Below are 16 crystals of space group Imm2. The volume per atom, density and formation energy shown for them are PBEsol results from GPAW 26.7.0.

| crystal | volume per atom (Å³) | density (g/cm³) | formation energy (eV/atom) |
|---|---|---|---|
| HfTaWC3 | 11.058 | 14.5 | −0.531 |
| Hf2Ti2NbC5 | 11.113 | 9.1 | −0.877 |
| Hf2SiSnO8 | 11.274 | 7.8 | −2.759 |
| Mg2SiH2O5 | 11.672 | 2.3 | −2.275 |
| SrCaZr2O6 | 13.278 | 5.1 | −3.375 |
| CoNiIrSi6 | 13.600 | 6.5 | −0.539 |
| TaNbCo2Ru2 | 13.710 | 12.0 | −0.144 |
| NbW3Si7Ge | 13.838 | 9.1 | −0.423 |
| W4Si3Ge5 | 14.363 | 11.4 | −0.169 |
| ScNbFe2Mo2 | 14.881 | 8.2 | −0.064 |
| ZrHfRe2W2 | 17.495 | 16.0 | −0.266 |
| TaNbGe2BiSb | 19.275 | 10.8 | −0.234 |
| In2AsP | 21.387 | 6.5 | −0.045 |
| SiGe4 | 22.334 | 4.7 | 0.012 |
| AlIn2P3 | 23.530 | 4.1 | −0.337 |
| SiGe7Sn2 | 24.765 | 5.2 | 0.043 |

- Put the volume per atom next to the formation energy. Where the volume per atom is larger, the formation energy is mostly higher as well.
- AlIn2P3 and ScNbFe2Mo2 break the pattern. The volume per atom of AlIn2P3 is larger: 23.530 Å³ against 14.881 Å³. But its formation energy is lower: −0.337 eV/atom against −0.064 eV/atom.
- SiGe7Sn2 has the largest volume per atom here, 24.765 Å³. HfTaWC3 has the smallest, 11.058 Å³.